### Selected crystals that contain tellurium: calculated bulk modulus and shear modulus

Values of bulk modulus and shear modulus are given for 7 crystals that contain tellurium. They were obtained from Stillinger-Weber calculations run in LAMMPS 22 Jul 2025.

| crystal | bulk modulus (GPa) | shear modulus (GPa) |
|---|---|---|
| Zn4TeSe2S (I-42m) | 76 | 33.49 |
| Zn5Hg2Te6Se (Imm2) | 53 | 19.77 |
| Zn6Te3Se2S (P31m) | 84 | 33.94 |
| Hg2TeSe (P-4m2) | 46 | 16.10 |
| Zn3CdHg2Te3Se3 (P31m) | 56 | 20.74 |
| Zn3CdTe2SeS (Amm2) | 67 | 29.90 |
| Zn2CdHgTe2Se2 (Pmm2) | 55 | 23.04 |

Crystals with a higher bulk modulus tend to have a higher shear modulus. The trend does not hold for Zn3CdHg2Te3Se3 relative to Zn2CdHgTe2Se2: bulk modulus 56 GPa against 55 GPa, shear modulus 20.74 GPa against 23.04 GPa. The crystal with the higher bulk modulus thus has the lower shear modulus. Of the crystals listed, Zn6Te3Se2S has the highest shear modulus (33.94 GPa) and Hg2TeSe the lowest (16.10 GPa).